Films with (100) faces that contain phosphorus: band gap and surface energy

The calculations used PBEsol as implemented in Quantum ESPRESSO. They were carried out for 13 films with (100) faces that contain phosphorus. The table gives the resulting band gap and surface energy.

```json
[
  {"crystal": "FeCo2WP2(100)", "crystal structure": "Pmn2_1", "film": "7.2 Å", "band gap (eV)": 0.000, "surface energy (J/m²)": 2.65},
  {"crystal": "Mn2CoNiP2(100)", "crystal structure": "Pmn2_1", "film": "6.8 Å", "band gap (eV)": 0.000, "surface energy (J/m²)": 2.30},
  {"crystal": "ZrCuSiP(100)", "crystal structure": "P4/nmm", "film": "3.6 Å", "band gap (eV)": 0.000, "surface energy (J/m²)": 1.83},
  {"crystal": "Al4GaP5(100)", "crystal structure": "I-4", "film": "4.3 Å", "band gap (eV)": 0.689, "surface energy (J/m²)": 1.24},
  {"crystal": "CaPd2P2(100)", "crystal structure": "I4/mmm", "film": "6.2 Å", "band gap (eV)": 0.000, "surface energy (J/m²)": 1.12},
  {"crystal": "Ga2PN(100)", "crystal structure": "Pmn2_1", "film": "5.2 Å", "band gap (eV)": 1.519, "surface energy (J/m²)": 0.83},
  {"crystal": "KNi2Sb2P2(100)", "crystal structure": "Immm", "film": "6.3 Å", "band gap (eV)": 0.000, "surface energy (J/m²)": 0.80},
  {"crystal": "Al3Ga2As3P2(100)", "crystal structure": "Imm2", "film": "4.0 Å", "band gap (eV)": 1.737, "surface energy (J/m²)": 0.67},
  {"crystal": "In5As2P3(100)", "crystal structure": "I-4m2", "film": "6.3 Å", "band gap (eV)": 0.412, "surface energy (J/m²)": 0.67},
  {"crystal": "Ga2In3P5(100)", "crystal structure": "I-4m2", "film": "4.0 Å", "band gap (eV)": 1.332, "surface energy (J/m²)": 0.60},
  {"crystal": "Ga5As4P(100)", "crystal structure": "Imm2", "film": "4.0 Å", "band gap (eV)": 1.587, "surface energy (J/m²)": 0.59},
  {"crystal": "GaIn4P5(100)", "crystal structure": "Imm2", "film": "4.1 Å", "band gap (eV)": 1.701, "surface energy (J/m²)": 0.58},
  {"crystal": "Ga5SbAs2P2(100)", "crystal structure": "I-4m2", "film": "4.0 Å", "band gap (eV)": 0.750, "surface energy (J/m²)": 0.57}
]
```

Compare GaIn4P5(100) with Ga5SbAs2P2(100). Their surface energies nearly match, 0.58 J/m² against 0.57 J/m². Their band gaps, 1.701 eV and 0.750 eV, are clearly apart. The table shows a tendency. A higher surface energy usually comes with a smaller band gap. Compare Al3Ga2As3P2(100) with Ga5SbAs2P2(100). Al3Ga2As3P2(100) has the higher surface energy of the two, 0.67 J/m² against 0.57 J/m². Its band gap is still larger, 1.737 eV against 0.750 eV. This pair is an exception. Al4GaP5(100) and KNi2Sb2P2(100) likewise contradict the tendency. Of the two, Al4GaP5(100) has the higher surface energy (1.24 J/m² versus 0.80 J/m²). The band gap of Al4GaP5(100) (0.689 eV) is still larger than that of KNi2Sb2P2(100) (0.000 eV). The mean band gap is 1.331 eV for the 7 crystals that contain gallium. For the rest it is 0.069 eV.